How crystals that contain platinum compare: Young's modulus, mean nearest-neighbour distance and transverse speed of sound

VASP was used to compute the Young's modulus, mean nearest-neighbour distance and transverse speed of sound of 11 crystals that contain platinum with PBEsol. The table collects the results.

| crystal | structure | Young's modulus (GPa) | mean nearest-neighbour distance (Å) | transverse speed of sound (km/s) |
|---|---|---|---|---|
| RbKPtI6 | F-43m | 14.9 | 2.9479 | 1.040 |
| Cs2PdPt2S4 | C2/m | 26.2 | 2.6239 | 1.261 |
| PdPt2Te6 | R-3 | 91.9 | 2.6921 | 1.934 |
| Sc3AuPt2 | P-3m1 | 112.5 | 2.8163 | 1.919 |
| Cu2AgPt | Pmm2 | 122.4 | 2.6294 | 1.842 |
| Al2CuPt | P4/mmm | 135.5 | 2.6191 | 2.288 |
| Sc2PdPtSb2 | P-4m2 | 142.9 | 2.7228 | 2.558 |
| LiPt7 | Fm-3m | 253.2 | 2.7392 | 2.199 |
| ZrPt3 | Cu3Au type | 308.9 | 2.8261 | 2.603 |
| NbPtRh2 | P4/mmm | 391.1 | 2.7305 | 3.304 |
| PtRhIr2 | I4/mmm | 457.8 | 2.7128 | 2.993 |

Sort the crystals by Young's modulus, and the transverse speed of sound mostly climbs along with it. Not every crystal fits. Cu2AgPt has a higher Young's modulus than PdPt2Te6, 122.4 GPa against 91.9 GPa. Yet its transverse speed of sound is lower, 1.842 km/s against 1.934 km/s. The Young's modulus ranges from 14.9 GPa for RbKPtI6 up to 457.8 GPa for PtRhIr2. Group the crystals by whether they contain palladium. The 3 that do have a mean Young's modulus of 87.0 GPa. The others have 224.5 GPa.